**Films that contain nickel: density of states near the Fermi level and work function**

For 14 films that contain nickel, the density of states near the Fermi level and work function were calculated with PW91 using SIESTA 5.4.2. The results are given below. The calculations used structures previously relaxed with PBE.

```
crystal        crystal structure    film  DOS within 0.2 eV of the Fermi level (states/eV per atom)  work function (eV)
Ni2SiGe(100)                P2_1   9.3 Å                                                      0.418               4.482
LiInCdNi(110)              F-43m   9.0 Å                                                      0.441               3.870
La2NiS4(100)              I4/mmm   9.4 Å                                                      0.469               5.033
NiPdGe2(100)              Pmn2_1   7.1 Å                                                      0.471               4.394
BeAl2Ni3(010)               Cmmm  18.0 Å                                                      0.484               4.502
Ni3Sn4(001)                 C2/m  10.2 Å                                                      0.609               4.066
Sc2Ni2Sn(100)             P4/mbm   3.6 Å                                                      0.750               2.763
Ni3Sn2(001)                 Pnma   8.2 Å                                                      0.764               4.440
LaNiSi(110)               I4_1md   4.4 Å                                                      0.886               2.633
TiNiSi(010)                 Pnma   7.3 Å                                                      1.032               4.166
FeCoNi(11-20)               P3m1   6.3 Å                                                      1.195               3.986
Zr2Ni(101)                I4/mcm   4.1 Å                                                      1.242               2.906
Ni3Pt(111)            Cu3Au type   4.2 Å                                                      1.840               4.969
NiRu(10-10)                 R-3m   4.5 Å                                                      2.035               4.561
```

The density of states near the Fermi level ranges from 0.418 states/eV per atom for Ni2SiGe(100) to 2.035 states/eV per atom for NiRu(10-10). Within this set, the density of states near the Fermi level does not follow the work function in any clear way. La2NiS4(100) and Ni3Pt(111) have nearly the same work function (5.033 eV and 4.969 eV), but their density of states near the Fermi level differs clearly: 0.469 states/eV per atom against 1.840 states/eV per atom.